Calculated band gap, density and mean nearest-neighbour distance of crystals that contain tellurium

Table 1 gives calculated values of band gap, density and mean nearest-neighbour distance for 15 crystals that contain tellurium. The calculations used r2SCAN+D3(BJ)-ATM and were run in the unnamed code. Unlike the other columns, the mean atomic mass comes from the formula alone.

| crystal | structure | band gap (eV) | density (g/cm³) | mean nearest-neighbour distance (Å) | mean atomic mass (u) |
|---|---|---|---|---|---|
| GaTeCl | Pnnm | 2.58 | 4.4 | 2.334 | 77.59 |
| BeCdTeSe | Pmm2 | 1.49 | 5.4 | 2.434 | 82.00 |
| TaWTeS3 | P3m1 | 0.00 | 7.9 | 2.492 | 98.09 |
| WTeS | R3m | 0.78 | 8.8 | 2.523 | 114.50 |
| Zn5Te4Se | R3m | 1.20 | 5.6 | 2.575 | 91.63 |
| Mg2Cd2HgTe2Se3 | P1 | 1.42 | 5.3 | 2.634 | 96.61 |
| ZnTe | wurtzite | 1.90 | 5.7 | 2.635 | 96.49 |
| MgZnTe2 | Pmc2_1 | 2.21 | 4.7 | 2.676 | 86.22 |
| GaInTe2 | P-6m2 | 0.68 | 5.5 | 2.682 | 109.94 |
| ZnCdTe2 | P-4m2 | 1.40 | 5.7 | 2.695 | 108.25 |
| LiInTe2 | I-42d | 1.96 | 4.8 | 2.756 | 94.24 |
| MgCdTe2 | I-42d | 2.16 | 4.8 | 2.794 | 97.98 |
| InTe | P6_3/mmc | 0.73 | 5.5 | 2.815 | 121.21 |
| Ba3Hf2Te7 | I4/mmm | 0.00 | 6.3 | 3.004 | 138.51 |
| LaTe | rock salt | 0.00 | 6.5 | 3.232 | 133.25 |

Across the table, the mean nearest-neighbour distance is largest for LaTe and smallest for GaTeCl. The two values are 3.232 Å and 2.334 Å. In most cases, a higher mean atomic mass goes with a larger mean nearest-neighbour distance. WTeS runs against this tendency when compared with LiInTe2. Its mean atomic mass is higher, with 114.50 u as opposed to 94.24 u. Its mean nearest-neighbour distance, however, is smaller, with 2.523 Å as opposed to 2.756 Å.